The values in the table were obtained from r2SCAN calculations in VASP 6.6.1 and cover the maximum atomic spin moments of 6 crystals of space group P2_1/c. Before these calculations, the structures were relaxed with PBE+U. The mean atomic mass in the table was not a result of the calculations but followed from the formula of each crystal.

| crystal | mean atomic mass (u) | max. spin moment of an atom (μB) |
|---|---|---|
| Ba2VO4 | 55.66 | 0.90 |
| Rb4Ni2O5 | 49.02 | 1.73 |
| Fe3ReO6 | 44.97 | 3.79 |
| Mg2FeIrO6 | 39.27 | 3.96 |
| RbMnF4 | 36.07 | 3.78 |
| K4Fe2O5 | 31.64 | 3.84 |

The maximum atomic spin moment and the mean atomic mass mostly ran in opposite directions: crystals with a larger maximum atomic spin moment generally showed a lower mean atomic mass. Fe3ReO6 did not follow this tendency. Its maximum atomic spin moment was larger than that of RbMnF4 (3.79 μB against 3.78 μB), yet its mean atomic mass was higher, at 44.97 u against 36.07 u. The maximum atomic spin moment ranged from 0.90 μB for Ba2VO4 to 3.96 μB for Mg2FeIrO6, so these two crystals had the smallest and the largest maximum atomic spin moment in the set.